Volume per atom and density of crystals that contain vanadium

Using the chgnet package with CHGNet 0.3.0, we computed the volume per atom and density of 14 crystals that contain vanadium. The results are listed in the table. The mean atomic mass followed from the formula and was therefore not one of the calculated results.

```
crystal   structure  mean atomic mass (u)  volume per atom (Å³)  density (g/cm³)
Hf2VRh       P4/mmm                 127.7                  17.6             12.0
HfVO4          Cmmm                  48.9                  11.5              7.1
TaVMoSi6         P2                  55.2                  13.7              6.7
Zr2V3N5        R-3m                  40.5                  10.2              6.6
VN        rock salt                  32.5                   8.8              6.1
Sr3HfVO7       I4mm                  50.4                  14.1              5.9
VInO4          Cmmm                  38.3                  11.7              5.4
V2AgSbO6         R3                  42.8                  13.4              5.3
Ca2VSbO6     P2_1/c                  34.9                  12.2              4.7
TiV3O8         C2/m                  27.4                  10.4              4.4
TaVO5          I4mm                  44.6                  17.6              4.2
CaVSeO2        Amm2                  40.4                  16.4              4.1
V2Cu2O7        C2/m                  31.0                  14.8              3.5
V2O5           Pmmn                  26.0                  13.1              3.3
```

Of all the crystals in the table, Hf2VRh had the highest density (12.0 g/cm³), and V2O5 had the lowest density (3.3 g/cm³). When the crystals were compared, those with a higher mean atomic mass mostly also had a higher density. The trend was broken by TaVO5 and VN: although the mean atomic mass of TaVO5 (44.6 u) was higher than that of VN (32.5 u), its density (4.2 g/cm³) was lower than that of VN (6.1 g/cm³). The atoms of TaVO5 took up more room than those of VN (17.6 Å³ against 8.8 Å³ per atom), which made TaVO5 less dense even though its atoms were heavier.